**Computed band gap on the k-point mesh, maximum atomic spin moment, lattice parameter c and formation energy for crystals of space group P-3c1**

Listed below are the band gap on the k-point mesh, maximum atomic spin moment, lattice parameter c and formation energy of 10 crystals of space group P-3c1, as calculated with PBE+U using VASP. Gaps under 0.1 eV are given as zero.

<table>
<tr><th>crystal</th><th>gap on the k-point mesh (eV)</th><th>max. spin moment of an atom (μB)</th><th>c (Å)</th><th>formation energy (eV/atom)</th></tr>
<tr><td>Ca2Ta2V2O9</td><td>2.58</td><td>2.7</td><td>14.32</td><td>−3.074</td></tr>
<tr><td>V2Co4O9</td><td>1.14</td><td>2.7</td><td>13.78</td><td>−1.784</td></tr>
<tr><td>Nb2Co2Ni2O9</td><td>2.39</td><td>2.7</td><td>14.22</td><td>−2.103</td></tr>
<tr><td>Nb2Co4O9</td><td>2.15</td><td>2.7</td><td>14.27</td><td>−2.115</td></tr>
<tr><td>Ta2Zn2Co2O9</td><td>2.84</td><td>2.7</td><td>14.31</td><td>−2.362</td></tr>
<tr><td>Nb2Zn2Co2O9</td><td>2.07</td><td>2.7</td><td>14.34</td><td>−2.223</td></tr>
<tr><td>Ta2Co4O9</td><td>2.23</td><td>2.7</td><td>14.26</td><td>−2.256</td></tr>
<tr><td>V2Mn2Co2O9</td><td>0.79</td><td>4.5</td><td>14.00</td><td>−1.996</td></tr>
<tr><td>Ta2Mn2Ni2O9</td><td>2.79</td><td>4.6</td><td>14.17</td><td>−2.441</td></tr>
<tr><td>Mg2Ta2Mn2O9</td><td>3.30</td><td>4.6</td><td>14.48</td><td>−2.978</td></tr>
</table>

The lattice parameter c ranges from 13.78 Å for V2Co4O9 to 14.48 Å for Mg2Ta2Mn2O9. Where the lattice parameter c is larger, the formation energy is mostly lower. One deviation from the trend is found when Nb2Co4O9 is compared with Ta2Mn2Ni2O9: with a larger lattice parameter c (14.27 Å against 14.17 Å), Nb2Co4O9 nevertheless has a formation energy that is higher (−2.115 eV/atom against −2.441 eV/atom). The mean lattice parameter c amounts to 14.03 Å for the 3 crystals that contain vanadium and to 14.29 Å for all other crystals in the table.

The calculations do not establish that each of these crystals can be made, and several are known only as hypothetical structures.